The table below collects the calculated extinction coefficient at 589 nm, extinction coefficient at 193 nm and refractive index at 589 nm of 7 crystals of three elements, obtained with LDA in GPAW 26.7.0. Prior to the calculations, r2SCAN was used to relax the crystal structures. The mean atomic mass is given by the chemical formula alone and was not calculated.

| crystal | extinction coefficient at 589 nm | extinction coefficient at 193 nm | mean atomic mass (u) | refractive index at 589 nm |
|---|---|---|---|---|
| Al3Ga5C6 (Pm) | 0.123 | 2.40 | 35.83 | 3.6 |
| AlCuS2 (I-42d) | 0.115 | 2.03 | 38.66 | 3.0 |
| CuInS2 (P-4m2) | 0.856 | 1.73 | 60.62 | 2.8 |
| CdSnP2 (P-4m2) | 0.817 | 2.48 | 73.27 | 3.5 |
| NbCo2Ag (Heusler) | 3.147 | 1.65 | 79.66 | 3.8 |
| NbCo2Ag (Pm-3m) | 3.943 | 1.94 | 79.66 | 3.2 |
| CdPbP2 (P-4m2) | 1.306 | 2.29 | 95.39 | 3.3 |

As a rule, the extinction coefficient at 589 nm tends to be higher where the mean atomic mass is higher. An exception appears with CdPbP2 and NbCo2Ag (Pm-3m). Although CdPbP2 has the higher mean atomic mass (95.39 u against 79.66 u), its extinction coefficient at 589 nm of 1.306 is lower than the 3.943 of NbCo2Ag (Pm-3m). Between AlCuS2 and NbCo2Ag (Pm-3m) lies the full spread in extinction coefficient at 589 nm, from 0.115 to 3.943.